For 10 crystals of four elements, the table reports the density and volume per atom. These are calculated values: UPET 0.3.1 was used with PET-OMat-S+D3(BJ) throughout. Please keep in mind that the mean atomic mass follows from the formula alone and did not come out of the calculations.

| crystal | structure | density (g/cm³) | mean atomic mass (u) | volume per atom (Å³) |
|---|---|---|---|---|
| Y2ScInN4 | I4/mmm | 6.15 | 49.20 | 13.29 |
| AlGa2BN4 | Pm | 4.98 | 29.16 | 9.72 |
| AlInSn2O6 | R3 | 6.31 | 47.52 | 12.50 |
| Sc2GaIn3N6 | Cm | 6.92 | 49.01 | 11.76 |
| ZrHf2Se2S4 | Cm | 5.99 | 81.60 | 22.62 |
| Cs6ZnSnS6 | Cm | 3.86 | 83.85 | 36.06 |
| Bi6Te3Se4S2 | Cm | 7.60 | 134.45 | 29.36 |
| SrHf2PbO6 | Amm2 | 8.93 | 74.78 | 13.91 |
| ScBiTe2S | R3m | 6.58 | 108.24 | 27.33 |
| AlGaCu2Se4 | I-4 | 5.21 | 67.46 | 21.51 |

The mean atomic mass does not follow the density in any clear way here. SrHf2PbO6 has the highest density in this set, 8.93 g/cm³, while Cs6ZnSnS6 has the lowest, 3.86 g/cm³.